The table below lists the Debye temperature and volume per atom of 10 crystals of two elements, all calculated with HSE06 in the unnamed plane-wave code.

| crystal | structure | elastic Debye temperature (K) | volume per atom (Å³) |
|---|---|---|---|
| SnO2 | I-42d | 176.39 | 23.30 |
| AuSi | NiAs type | 176.75 | 17.87 |
| IrGe | Pnma | 274.78 | 15.33 |
| VMo3 | Immm | 477.69 | 14.77 |
| VNi2 | Immm | 490.19 | 11.00 |
| TiNi3 | Cu3Au type | 518.09 | 11.33 |
| ScN | zinc blende | 529.87 | 14.38 |
| NbO2 | I4_1/amd | 623.76 | 11.64 |
| ZrC | rock salt | 734.16 | 12.90 |
| AlN | zinc blende | 954.15 | 10.40 |

- Broadly, the crystals with a larger volume per atom are the ones with a lower Debye temperature, though there are exceptions.
- ZrC and VNi2 go against it. The volume per atom of ZrC is larger than that of VNi2 (12.90 Å³ and 11.00 Å³), but the Debye temperature of ZrC is higher: 734.16 K compared with 490.19 K.
- The largest volume per atom here belongs to SnO2, at 23.30 Å³. The smallest volume per atom belongs to AlN, at 10.40 Å³.